Crystals of three elements: volume per atom, elastic constant C12 and elastic constant C33

This table holds volume per atom, elastic constant C12 and elastic constant C33 for 9 crystals of three elements. The values come from PET-OMat-S calculations in UPET.

| crystal | structure | volume per atom (Å³) | C12 (GPa) | C33 (GPa) |
|---|---|---|---|---|
| CdCu2O3 | P3m1 | 13.22 | 95 | 176 |
| Al3GaNi4 | P4/mmm | 12.08 | 136 | 197 |
| TiMo2N3 | P-6m2 | 9.98 | 181 | 628 |
| Ti4NbN5 | R-3m | 9.89 | 168 | 425 |
| Nb2GaC | P6_3/mmc | 14.77 | 96 | 261 |
| SrCaS2 | P4/mmm | 25.71 | 37 | 113 |
| SrMn2Si2 | P4mm | 22.76 | 12 | 71 |
| TiGa2Ag | P4/mmm | 16.35 | 76 | 169 |
| CsBe4P3 | P4/mmm | 17.19 | 9 | 79 |

The highest elastic constant C12 belongs to TiMo2N3, the lowest to CsBe4P3. The elastic constant C12 tends to be higher where the elastic constant C33 is higher. Nb2GaC runs against this: its elastic constant C33 is higher than that of Al3GaNi4 (261 GPa against 197 GPa), but its elastic constant C12 is lower (96 GPa against 136 GPa). The elastic constant C12 averages 142 GPa over the 3 crystals that contain titanium and 64 GPa over all others.